Magnesium-doped crystals that contain germanium: substitution energy, change in volume per atom and distance to the site's neighbours

This entry records substitution energy, change in volume per atom and distance to the site's neighbours for 6 magnesium-doped crystals that contain germanium. None of the values are measured: each comes from a PET-OMAD-S calculation in UPET.

| crystal | crystal structure | defect | substitution energy (eV) | change in volume (%) | mean distance to neighbours (Å) |
|---|---|---|---|---|---|
| Si4Ge3Sn | R3m | Mg-doped, cell of 32 atoms | 1.003 | -0.556 | 2.5333 |
| CdGeP2 | I-42d | Mg-doped, cell of 32 atoms | -0.798 | -0.139 | 2.5200 |
| LiGeBO4 | I-4 | Mg-doped, −1.2% biaxial strain in the (001) plane, cell of 56 atoms | -0.276 | 0.572 | 1.9823 |
| Si3Ge | P3m1 | Mg-doped, cell of 36 atoms | 1.782 | 1.751 | 2.5495 |
| Si4Ge | Cm | Mg-doped, cell of 30 atoms | 1.754 | 2.030 | 2.5543 |
| SiGe | Cm | Mg-doped, cell of 24 atoms | 1.733 | 2.510 | 2.5434 |

The largest distance to the site's neighbours in the table belongs to Mg-doped Si4Ge (2.5543 Å), and the smallest to Mg-doped LiGeBO4 (1.9823 Å). By and large, the distance to the site's neighbours rises with the substitution energy. Crystals whose substitution energy is higher tend to have a distance to the site's neighbours that is larger. It does not hold for Mg-doped LiGeBO4 against Mg-doped CdGeP2: substitution energy -0.276 eV against -0.798 eV, but distance to the site's neighbours 1.9823 Å against 2.5200 Å, so the distance to the site's neighbours of Mg-doped LiGeBO4 is smaller. Defect energies are given for neutral defects, with atoms exchanged with the pure elements.